# Density of states near the Fermi level and mean nearest-neighbour distance of crystals of space group R-3m

The table below lists the density of states near the Fermi level and mean nearest-neighbour distance of 11 crystals of space group R-3m, calculated with PBEsol in VASP.

| crystal | DOS within 0.2 eV of the Fermi level (states/eV per atom) | mean nearest-neighbour distance (Å) |
|---|---|---|
| TaCu | 0.761 | 2.76 |
| TiOF | 0.723 | 2.09 |
| Zr5P3C2 | 0.268 | 2.46 |
| Y2PN | 0.136 | 2.56 |
| Au4C3 | 0.419 | 2.09 |
| ZnPt | 0.523 | 2.64 |
| ZnAg | 0.270 | 2.75 |
| LiFeSe2 | 0.935 | 2.48 |
| HfTiSe4 | 0.554 | 2.60 |
| Al4Ag | 0.320 | 2.80 |
| PdGeO2 | 0.624 | 2.03 |

No clear trend connects the mean nearest-neighbour distance with the density of states near the Fermi level for these crystals. Of all entries, LiFeSe2 has the highest density of states near the Fermi level (0.935 states/eV per atom) and Y2PN the lowest (0.136 states/eV per atom). With mean nearest-neighbour distance values of 2.46 Å and 2.48 Å, Zr5P3C2 and LiFeSe2 are almost equal in this respect. Their densities of states near the Fermi level, 0.268 states/eV per atom and 0.935 states/eV per atom, differ clearly.